Computed densities of states near the Fermi level of crystals of space group Fm-3m

The densities of states near the Fermi level given here for 10 crystals of space group Fm-3m came from optB86b-vdW calculations run in VASP 6.6.1. All crystal structures came from an earlier relaxation with PBEsol. Unlike the other columns, the mean atomic mass came directly from the formula of each crystal.

| crystal | DOS within 0.2 eV of the Fermi level (states/eV per atom) | mean atomic mass (u) |
|---|---|---|
| Rb2WCl6 | 1.2 | 63.1 |
| NaSr2OsS6 | 0.9 | 58.1 |
| ScPb2BiS6 | 0.6 | 86.1 |
| ScPb2AsS6 | 0.6 | 72.7 |
| ScPb2PS6 | 0.5 | 68.3 |
| TiTaGe2O6 | 0.4 | 47.0 |
| Sr2ScReO6 | 0.4 | 50.2 |
| ScPb2SbS6 | 0.3 | 77.3 |
| Ga3Au | 0.3 | 101.5 |
| Rb2MnAgF6 | 0.2 | 44.8 |

The highest density of states near the Fermi level in the table belonged to Rb2WCl6 (1.2 states/eV per atom), the lowest to Rb2MnAgF6 (0.2 states/eV per atom). The table showed no evident trend linking the mean atomic mass to the density of states near the Fermi level.